# Calculated density of states near the Fermi level, distance to the site's neighbours and substitution energy for hafnium-doped crystals

This table covers 14 hafnium-doped crystals. For each, the density of states near the Fermi level, distance to the site's neighbours and substitution energy were computed with r2SCAN. VASP was used.

\begin{tabular}{lrrrrr}
\hline
crystal & crystal structure & defect & DOS within 0.4 eV of the Fermi level (states/eV per atom) & mean distance to neighbours (Å) & substitution energy (eV) \\
\hline
Sr5Mg & R32 & Hf-doped, cell of 24 atoms & 1.258 & 3.7774 & 2.72 \\
Nb3Al & Pm-3n & Hf-doped, cell of 32 atoms & 1.143 & 3.0447 & 0.07 \\
ZrAg & R-3m & Hf-doped, cell of 32 atoms & 0.915 & 3.0349 & 0.15 \\
UReB4 & Cmmm & Hf-doped, cell of 24 atoms & 0.535 & 2.7637 & -0.04 \\
SrAg2 & Imma & Hf-doped, cell of 24 atoms & 0.505 & 3.4402 & 2.59 \\
TiPt3 & P6\_3/mmc & Hf-doped, cell of 32 atoms & 0.453 & 2.8031 & -0.91 \\
TaAl3 & Cmmm & Hf-doped, cell of 36 atoms & 0.445 & 2.8798 & -0.31 \\
Ba5Ga5Sn & P-6m2 & Hf-doped, cell of 33 atoms & 0.360 & 3.3580 & 2.23 \\
ZrNb2CN2 & Immm & Hf-doped, cell of 30 atoms & 0.351 & 2.2401 & -0.14 \\
ZrTiSi4 & F222 & Hf-doped, cell of 36 atoms & 0.339 & 2.7513 & 0.07 \\
LiGa3 & Cu3Au type & Hf-doped, cell of 32 atoms & 0.325 & 2.8853 & -0.73 \\
Cu & fcc & Hf-doped, cell of 27 atoms & 0.322 & 2.6125 & 0.46 \\
YB2 & P6/mmm & Hf-doped, cell of 24 atoms & 0.270 & 2.6282 & -0.94 \\
TiBe12 & I4/mmm & Hf-doped, cell of 52 atoms & 0.184 & 2.7084 & -0.07 \\
\hline
\end{tabular}

The distance to the site's neighbours ranges from 2.2401 Å for Hf-doped ZrNb2CN2 to 3.7774 Å for Hf-doped Sr5Mg. Crystals with a higher density of states near the Fermi level mostly have a larger distance to the site's neighbours as well. This is a tendency, not a strict rule. One exception is Hf-doped UReB4 compared with Hf-doped Ba5Ga5Sn: Hf-doped UReB4 has the higher density of states near the Fermi level of the two (0.535 states/eV per atom against 0.360 states/eV per atom), yet its distance to the site's neighbours is smaller (2.7637 Å against 3.3580 Å). Hf-doped ZrNb2CN2 and Hf-doped TiBe12 form a further exception. Density of states near the Fermi level: 0.351 states/eV per atom for Hf-doped ZrNb2CN2, 0.184 states/eV per atom for Hf-doped TiBe12. So the higher density of states near the Fermi level belongs to Hf-doped ZrNb2CN2. Distance to the site's neighbours: 2.2401 Å for Hf-doped ZrNb2CN2, 2.7084 Å for Hf-doped TiBe12. Against the tendency, the distance to the site's neighbours of Hf-doped ZrNb2CN2 is smaller. The defects are neutral. Their energies are given for atoms exchanged with the pure elements.